**Calculated density of states near the Fermi level, work function and mean nearest-neighbour distance of films with (0001) faces that contain nickel**

The table below lists density of states near the Fermi level, work function and mean nearest-neighbour distance for 10 films with (0001) faces that contain nickel, all calculated with PBEsol in GPAW.

```
crystal,crystal structure,film,DOS within 0.2 eV of the Fermi level (states/eV per atom),work function (eV),mean nearest-neighbour distance (Å)
In3Ni2(0001),–,"10 Å, In at the surface",0.450,4.17,2.62
AlIn2Ni2(0001),–,"10 Å, Al at the surface",0.339,4.37,2.51
GaIn2Ni2(0001),–,"10 Å, Ga at the surface",0.410,4.61,2.52
In2Ni2Au(0001),–,"10 Å, Au at the surface",0.567,4.72,2.53
Ni3Sn(0001),P6_3/mmc,4.2 Å,1.426,4.75,2.47
CoNi2(0001),P-3m1,6.0 Å,1.393,4.98,2.42
CoNi(0001),–,"8 Å, Ni at the surface",1.109,5.09,2.42
Co3Ni2(0001),–,"10 Å, Ni at the surface",1.190,5.12,2.43
Ni3S2(0001),R32,9.3 Å,0.863,5.34,2.19
NiSi2(0001),CdI2 type,10.6 Å,0.471,5.43,2.37
```

A larger mean nearest-neighbour distance goes, on the whole, with a smaller work function. Against the trend, In2Ni2Au(0001) combines a larger mean nearest-neighbour distance than AlIn2Ni2(0001) (2.53 Å versus 2.51 Å) with a larger work function (4.72 eV versus 4.37 eV).